Band gaps for a set of crystals of space group P3m1

Table 1 lists the band gaps of 12 crystals of space group P3m1, calculated at the SCAN level with GPAW. For the geometries, we relied on an earlier relaxation with PBE. Mean atomic masses were taken from the formulas and are not results of the calculations.

```
crystal,band gap (eV),mean atomic mass (u)
AlGa3Sb2As2,0.00,79
Ga2InBAs4,0.00,71
GaInSbAs,0.00,95
AlCoAg,0.00,65
Si3Sn,0.20,51
Al2GaSb3,0.45,81
AlGa2As3,0.78,65
Al2GaAs3,1.26,58
Al2GaP3,1.92,36
YAl3B2N6,2.64,23
Al2GaN3,3.43,28
BaLiLaHf3O9,4.06,64
```

With few exceptions, the band gap is smaller where the mean atomic mass is higher. For Al2GaSb3 and AlCoAg, the trend does not hold: the mean atomic mass is 81 u for Al2GaSb3 and 65 u for AlCoAg, whereas the band gap is 0.45 eV and 0.00 eV, respectively, so the band gap of Al2GaSb3 is larger.